### Tin-doped crystals: calculated change in volume per atom and density of states near the Fermi level

The table below lists the change in volume per atom and density of states near the Fermi level of 17 tin-doped crystals, calculated with r2SCAN in VASP.

<table>
<tr><th>crystal</th><th>crystal structure</th><th>defect</th><th>change in volume (%)</th><th>DOS within 0.4 eV of the Fermi level (states/eV per atom)</th></tr>
<tr><td>Si5C</td><td>P-6m2</td><td>Sn-doped, cell of 36 atoms</td><td>1.8</td><td>0.13</td></tr>
<tr><td>SrCuP</td><td>P6_3/mmc</td><td>Sn-doped, cell of 24 atoms</td><td>3.7</td><td>0.14</td></tr>
<tr><td>InAgSe2</td><td>R-3m</td><td>Sn-doped, cell of 28 atoms</td><td>0.1</td><td>0.18</td></tr>
<tr><td>WP2</td><td>Cmc2_1</td><td>Sn-doped, cell of 36 atoms</td><td>1.8</td><td>0.21</td></tr>
<tr><td>BaCu4As2</td><td>R-3m</td><td>Sn-doped, cell of 28 atoms</td><td>2.0</td><td>0.27</td></tr>
<tr><td>ZrAl2Ga</td><td>I4/mmm</td><td>Sn-doped, cell of 36 atoms</td><td>1.1</td><td>0.29</td></tr>
<tr><td>GaAg2</td><td>P-62m</td><td>Sn-doped, cell of 27 atoms</td><td>2.2</td><td>0.31</td></tr>
<tr><td>Zr2HfN3</td><td>P-3m1</td><td>Sn-doped, cell of 24 atoms</td><td>1.9</td><td>0.32</td></tr>
<tr><td>CaAlSi</td><td>P-6m2</td><td>Sn-doped, cell of 24 atoms</td><td>2.3</td><td>0.33</td></tr>
<tr><td>AlPt2</td><td>Pnma</td><td>Sn-doped, cell of 24 atoms</td><td>2.3</td><td>0.34</td></tr>
<tr><td>La3Al11</td><td>Immm</td><td>Sn-doped, cell of 28 atoms</td><td>1.5</td><td>0.37</td></tr>
<tr><td>Nb2GaC</td><td>P6_3/mmc</td><td>Sn-doped, cell of 32 atoms</td><td>1.2</td><td>0.40</td></tr>
<tr><td>Zr2Ti3N5</td><td>R-3m</td><td>Sn-doped, cell of 40 atoms</td><td>1.7</td><td>0.40</td></tr>
<tr><td>LaZnHg2</td><td>Heusler</td><td>Sn-doped, cell of 32 atoms</td><td>1.2</td><td>0.42</td></tr>
<tr><td>Ta3Sb</td><td>Pm-3n</td><td>Sn-doped, cell of 32 atoms</td><td>0.2</td><td>0.45</td></tr>
<tr><td>CaPd2Ge2</td><td>I4/mmm</td><td>Sn-doped, cell of 25 atoms</td><td>2.3</td><td>0.46</td></tr>
<tr><td>Mo</td><td>bcc</td><td>Sn-doped, cell of 32 atoms</td><td>0.8</td><td>0.56</td></tr>
</table>

Of all entries, Sn-doped Mo shows the highest density of states near the Fermi level and Sn-doped Si5C the lowest, with values of 0.56 states/eV per atom and 0.13 states/eV per atom. The density of states near the Fermi level and the change in volume per atom show no clear relation in this table.